## Worked example with point defects in crystals that contain titanium and their gap between filled and empty levels and maximum atomic spin moment

In this example we computed the gap between filled and empty levels and maximum atomic spin moment of 9 point defects in crystals that contain titanium. Every calculation used r2SCAN and was run in VASP.

```
crystal     crystal structure                                      defect  gap between filled and empty levels (eV)  max. spin moment of an atom (μB)
Sr2Ti3O8                 C2/m                  Ta-doped, cell of 26 atoms                                     0.000                               0.5
Rb2TiCu2S4           P4_2/mcm                                     6.25% P                                     0.391                               0.2
TiSn3S8                  R-3m                   P-doped, cell of 24 atoms                                     0.598                               0.3
ZrHfTiGeO8                I-4           Cu interstitial, cell of 25 atoms                                     0.224                               0.8
TiSnS4                    I-4                  In-doped, cell of 30 atoms                                     0.000                               0.1
Mg2TiSiO6                  R3                  Bi-doped, cell of 40 atoms                                     0.402                               0.1
HfTi3O8                    Cm  Ti vacancy (site 1 of 3), cell of 35 atoms                                     0.866                               0.7
HfTiPb2O6                I4mm                  Cu-doped, cell of 40 atoms                                     1.459                               0.6
TiNiO3                    R-3                                      25% Cu                                     0.000                               1.7
```

The mean gap between filled and empty levels was 0.850 eV for the 3 crystals that contain hafnium and 0.232 eV for all the others. We also compared the gap between filled and empty levels with the maximum atomic spin moment, but in this table the two showed no clear relation.